**Results for crystals of space group C2 that contain antimony: volume per atom, formation energy and density**

The following table gives calculated values for 8 crystals of space group C2 that contain antimony: the volume per atom, formation energy and density, obtained with MACE-MPA-0 in MACE. The mean atomic mass is not a result of the calculations. It follows directly from the chemical formula.

```
crystal,volume per atom (Å³),formation energy (eV/atom),density (g/cm³),mean atomic mass (u)
Al2Ga3Sb5,29.8,-0.17,4.85,87.19
Al8Ga2Sb5AsP4,25.1,-0.30,3.84,58.15
Zn2Ge2Sb3P,26.7,-0.04,5.22,84.03
Cd2Ge2Sb3P,29.8,0.00,5.35,95.79
Al2GaIn3Sb4As2,24.5,0.03,6.24,92.09
Al5Sb2As2P,25.0,-0.36,3.72,55.92
AlGa2SbAs2,25.4,-0.30,4.76,73.01
Hg2Ge2Sb3P,29.9,0.11,6.54,117.84
```

No crystal in the table has a density above that of Hg2Ge2Sb3P, which is 6.54 g/cm³, and none has one below that of Al5Sb2As2P, which is 3.72 g/cm³. There is a general trend in the table. When the formation energy is higher, the density is in most cases higher as well. If we take only the 3 crystals that contain germanium, the mean density is 5.70 g/cm³. The crystals outside this group give a mean of 4.68 g/cm³. Going down the group in the series Zn2Ge2Sb3P 5.22 g/cm³, Cd2Ge2Sb3P 5.35 g/cm³, Hg2Ge2Sb3P 6.54 g/cm³, the density rises without interruption.

The calculations say nothing about whether all of these crystals can be made. Some of them have so far only been described on paper.